### Surface energy and mean nearest-neighbour distance computed for films with (001) faces

Below are the surface energy and mean nearest-neighbour distance of 12 films with (001) faces. The calculations used PET-OMat-S as implemented in UPET.

```
crystal,crystal structure,film,surface energy (J/m²),mean nearest-neighbour distance (Å)
LiCoAs(001),P4/nmm,18.2 Å,0.285,2.460
SnPb(001),Pmma,13.4 Å,0.494,2.942
VCr2Te4(001),C2/m,6.1 Å,0.559,2.589
MgZnO2(001),I4_1/amd,4.3 Å,0.681,2.130
Ta4N5(001),I4/m,6.4 Å,1.147,2.072
YNi(001),Pnma,8.1 Å,1.174,2.591
Al12W(001),Im-3,11.3 Å,1.194,2.709
CoNi2Si6(001),Immm,11.3 Å,1.309,2.313
HfC(001),rock salt,9.3 Å,1.740,2.274
Ti2N(001),I4_1/amd,11.0 Å,1.843,2.057
Fe(001),Fd-3m,6.1 Å,2.573,2.350
TaW2Mo(001),C2/c,4.5 Å,2.823,2.596
```

The mean nearest-neighbour distance does not follow the surface energy in any clear way here. The surface energy ranges from 0.285 J/m² for LiCoAs(001) to 2.823 J/m² for TaW2Mo(001).